Listed below are the density, formation energy and volume per atom of 8 crystals that contain gallium, as calculated with PBEsol in the unnamed code. Unlike the other columns, the mean atomic mass is simply worked out from the formula.

```
crystal              density (g/cm³)  formation energy (eV/atom)  mean atomic mass (u)  volume per atom (Å³)
Ga6In6Sb9As2P (P1)             5.559                       -0.11                 99.33                 29.67
Ga2InAs3 (Imm2)                5.439                       -0.26                 79.84                 24.38
Al5Ga6InSb9As3 (Cm)            4.974                       -0.16                 82.86                 27.66
GaTlTe2 (I4/mcm)               7.453                       -0.33                132.33                 29.48
Al2GaTlBAs5 (R3m)              5.326                       -0.03                 71.35                 22.24
LiGa2Ge (Heusler)              5.234                       -0.04                 54.75                 17.37
GaCuS2 (I-42d)                 4.486                       -0.62                 49.35                 18.27
Al4GaSb5 (Imm2)                4.494                       -0.12                 78.65                 29.06
```

On the whole, a higher mean atomic mass tends to come with a higher density. An exception: Al5Ga6InSb9As3 has a mean atomic mass of 82.86 u and Al2GaTlBAs5 one of 71.35 u, so the mean atomic mass of Al5Ga6InSb9As3 is higher. Even so, the density of Al5Ga6InSb9As3 (4.974 g/cm³) is lower than that of Al2GaTlBAs5 (5.326 g/cm³). Although the atoms of Al5Ga6InSb9As3 are heavier, it is the less dense of the two. The reason is that they take up more room: a volume per atom of 27.66 Å³ against 22.24 Å³ for Al2GaTlBAs5. Density is mean atomic mass over volume per atom, so the extra room more than makes up for the heavier atoms. The highest density in the table belongs to GaTlTe2, with 7.453 g/cm³, and the lowest to GaCuS2, with 4.486 g/cm³. Bear in mind that some of these crystals exist only on paper, and calculations like these don't show which ones can be made.